The values in this table are calculated change in volume per atom and gap between filled and empty levels for 13 point defects in crystals that contain calcium, obtained with r2SCAN as implemented in the unnamed plane-wave code.

| crystal | crystal structure | defect | change in volume (%) | gap between filled and empty levels (eV) |
|---|---|---|---|---|
| Ca2Sn3O8 | C2/m | Ta-doped, cell of 26 atoms | 0.848 | 0.000 |
| CaO2 | C2/c | 5.56% Y | 0.396 | 0.000 |
| Ca2SnO4 | Pbam | Au-doped, cell of 28 atoms | 0.188 | 0.605 |
| Ca3Zn2Cu2P4 | P-3m1 | Sb-doped, cell of 33 atoms | 2.725 | 0.056 |
| Ca2Be4As3P | Cm | Te-doped, cell of 50 atoms | 1.150 | 0.000 |
| CaSO4 | Cmcm | Ag-doped, cell of 48 atoms | -0.305 | 0.525 |
| CaP | P-62m | Te-doped, cell of 36 atoms | 2.027 | 0.000 |
| Ca3SiO5 | R3m | N-doped, cell of 27 atoms | 0.840 | 0.000 |
| CaAl2O4 | P2_1/m | Ti-doped, cell of 56 atoms | 1.266 | 0.981 |
| Ca2AsH | P4/mmm | P-doped, cell of 32 atoms | -0.709 | 0.020 |
| CaCuAs | P6_3/mmc | Ge-doped, cell of 24 atoms | 0.628 | 0.000 |
| CaF2 | fluorite | 12.5% Ba | 5.740 | 7.658 |
| SrCa2F6 | I4/mmm | 25% In | 1.771 | 0.000 |

The largest change in volume per atom in the table belongs to CaF2 with 12.5% Ba, at 5.740 %, and the smallest to P-doped Ca2AsH, at -0.709 %. Here the change in volume per atom shows no consistent relation to the gap between filled and empty levels.